Films that contain tellurium with their computed mean nearest-neighbour distance, electron affinity, surface energy and minimum direct gap

We calculated the mean nearest-neighbour distance, electron affinity, surface energy and minimum direct gap for 8 films that contain tellurium using PBEsol in the unnamed plane-wave code, and the results are gathered in the table.

| crystal | crystal structure | film | mean nearest-neighbour distance (Å) | electron affinity (eV) | surface energy (J/m²) | minimum direct gap (eV) |
|---|---|---|---|---|---|---|
| GeTe2O6(010) | P2_1/c | 13.8 Å | 1.8894 | 4.222 | 0.80 | 2.56 |
| MgTe(10-10) | NiAs type | 14.5 Å | 2.9146 | 4.394 | 0.51 | 1.55 |
| Zn5TeSe2S2(100) | Imm2 | 8.0 Å | 2.3560 | 3.709 | 0.39 | 1.53 |
| Zn4CdTe4Se(100) | Imm2 | 8.6 Å | 2.5360 | 3.606 | 0.33 | 1.72 |
| CdPb3Te4(11-20) | R-3m | 9.0 Å | 2.9559 | 3.994 | 0.28 | 0.92 |
| RbTlTe(010) | Pnma | 7.7 Å | 3.2084 | 2.790 | 0.21 | 1.07 |
| HgZnTe2(11-20) | R3m | 8.9 Å | 2.6414 | 3.981 | 0.21 | 1.10 |
| Hg2TeSe(11-20) | P3m1 | 4.5 Å | 2.6027 | 3.774 | 0.11 | 1.50 |

There is a general tendency for a larger minimum direct gap to go with a smaller mean nearest-neighbour distance. Do not expect it to hold for every pair. Compare MgTe(10-10) with Hg2TeSe(11-20). The minimum direct gap is 1.55 eV for MgTe(10-10) and 1.50 eV for Hg2TeSe(11-20), so MgTe(10-10) has the larger minimum direct gap. Even so, its mean nearest-neighbour distance is larger: 2.9146 Å against 2.6027 Å. The minimum direct gap spans a range from 0.92 eV for CdPb3Te4(11-20) up to 2.56 eV for GeTe2O6(010), which mark the smallest and largest values in the set.